Here we compare change in volume per atom and distance to the site's neighbours for 11 point defects in crystals that contain gallium. The values come from calculations with CHGNet 0.3.0, run in the chgnet package.

| crystal | crystal structure | defect | change in volume (%) | mean distance to neighbours (Å) |
|---|---|---|---|---|
| AlGaInP3 | C222_1 | Cd-doped, cell of 24 atoms | 1.9 | 2.553 |
| Al2GaAs3 | P3m1 | Ge-doped, cell of 24 atoms | 0.0 | 2.472 |
| GaIr | CsCl type | Fe-doped, cell of 32 atoms | -0.6 | 2.609 |
| LiGa4Ru | P4/mmm | Ag-doped, cell of 24 atoms | 3.5 | 2.766 |
| Ga2In2As3N | Pm | 12.5% Sn | 2.0 | 2.394 |
| Al3Ga2As5 | R3m | Si-doped, cell of 30 atoms | -0.7 | 2.385 |
| CaGaN | P4/nmm | 12.5% Zn | -1.5 | 1.969 |
| GaInN2 | Pmn2_1 | 25% S | 17.8 | 2.518 |
| AlGa2N3 | P3m1 | P-doped, cell of 48 atoms | 3.0 | 2.230 |
| AlGa2B2N5 | Imm2 | C-doped, cell of 50 atoms | 0.7 | 1.624 |
| GaSb | zinc blende | Cl-doped, cell of 32 atoms | -0.1 | 2.787 |

Compare change in volume per atom with distance to the site's neighbours. No clear pattern emerges in this table. Of all the crystals here, Cl-doped GaSb has the largest distance to the site's neighbours. Its value is 2.787 Å. The smallest distance to the site's neighbours is that of C-doped AlGa2B2N5, 1.624 Å.